Calculated values of electron affinity, ionisation energy and minimum direct gap are tabulated for 9 films with (10-10) faces. The method is r2SCAN+rVV10 and the program VASP. Before these calculations, the structures were relaxed with PBEsol.

```
crystal        crystal structure              film  electron affinity (eV)  ionisation energy (eV)  minimum direct gap (eV)
SiC(10-10)             NiAs type             5.0 Å                   5.741                    5.99                     0.58
InN(10-10)              wurtzite             6.1 Å                   4.549                    5.31                     0.76
Ge(10-10)               P6_3/mmc   6.9 Å, H-capped                   3.465                    4.62                     1.21
SnC(10-10)              wurtzite  15.4 Å, H-capped                   2.854                    4.61                     1.75
GaN(10-10)              wurtzite             8.3 Å                   3.964                    5.89                     1.93
ScGaO3(10-10)           P6_3/mmc             8.6 Å                   3.606                    5.48                     2.41
AlN(10-10)              wurtzite            13.5 Å                   2.728                    5.90                     3.30
MgO(10-10)              wurtzite            14.3 Å                   2.255                    5.70                     3.59
LiBr(10-10)             wurtzite             7.2 Å                   1.709                    7.49                     5.78
```

On the whole, the minimum direct gap is smaller where the electron affinity is larger. The tendency does not hold for GaN(10-10) and Ge(10-10). Although GaN(10-10) has the larger electron affinity of the two (3.964 eV, 3.465 eV), its minimum direct gap of 1.93 eV is larger than the 1.21 eV of Ge(10-10). At 5.78 eV, the minimum direct gap of LiBr(10-10) is the largest in the table. That of SiC(10-10), 0.58 eV, is the smallest.